Below are the defect formation energy, outward shift of the neighbours and maximum shift of a host atom of 15 point defects in crystals that contain oxygen. None of these numbers comes from experiment. They were all calculated in MACE 0.3.16 at the MACE-MPA-0 level.

| crystal | crystal structure | defect | defect formation energy (eV) | mean outward shift of neighbours (Å) | max. shift of a host atom (Å) |
|---|---|---|---|---|---|
| GeSn3O8 | Immm | O vacancy (site 2 of 3), cell of 23 atoms | 4.1 | -0.201 | 0.734 |
| SiO2 | C222_1 | O vacancy (site 3 of 3), cell of 35 atoms | 5.7 | -0.301 | 0.697 |
| Ta3NbN4O4 | Cm | N vacancy (next to 2 Ta), cell of 35 atoms | 2.4 | 0.283 | 0.379 |
| Ba3LiRu2O9 | P6_3/mmc | Ba vacancy (site 2 of 2), cell of 29 atoms | 6.9 | 0.030 | 0.378 |
| YTaO4 | P2/c | Y-on-Ta antisite, cell of 24 atoms | 3.8 | 0.208 | 0.354 |
| LuAlO3 | Cm | Lu vacancy (7-fold site), cell of 29 atoms | 11.5 | 0.228 | 0.337 |
| CdO | Imm2 | O vacancy, −1% biaxial strain in the (110) plane, cell of 31 atoms | 2.5 | -0.236 | 0.291 |
| PaYO4 | I4_1/amd | Pa vacancy, cell of 23 atoms | 20.1 | 0.189 | 0.233 |
| AlGaO3 | Cm | O vacancy (site 2 of 6), cell of 29 atoms | 7.0 | -0.018 | 0.226 |
| Si3GeO8 | C2/m | Si vacancy (site 1 of 2), cell of 35 atoms | 13.4 | 0.106 | 0.145 |
| TiGe2SnO8 | Cmmm | Sn-on-Ge antisite, cell of 24 atoms | 0.1 | 0.111 | 0.141 |
| TaAlO4 | P2/c | Ta-on-Al antisite, cell of 24 atoms | 1.6 | 0.059 | 0.141 |
| GeSnO4 | Cmmm | Sn-on-Ge antisite, cell of 24 atoms | -0.1 | 0.108 | 0.128 |
| ScInCu2O4 | P-3m1 | In-on-Sc antisite, cell of 32 atoms | 5.3 | 0.062 | 0.062 |
| MgZn7O8 | Amm2 | Mg-on-Zn antisite (site 3 of 4), cell of 32 atoms | -2.4 | -0.018 | 0.026 |

For the N vacancy in Ta3NbN4O4 the outward shift of the neighbours is 0.283 Å. No crystal in the table goes above that. For the O vacancy in SiO2 it is -0.301 Å, and none goes below. Look at the maximum shift of a host atom and outward shift of the neighbours columns side by side. No clear trend appears in this set. Look at one pair: the N vacancy in Ta3NbN4O4 and the Ba vacancy in Ba3LiRu2O9. The maximum shift of a host atom hardly differs (0.379 Å, 0.378 Å). The outward shift of the neighbours differs a good deal (0.283 Å, 0.030 Å). In this table, 3 crystals contain tantalum. Their mean outward shift of the neighbours is 0.183 Å. The remaining crystals average 0.005 Å.

Each defect is neutral. The energy counts atoms as taken from or given to the pure elements.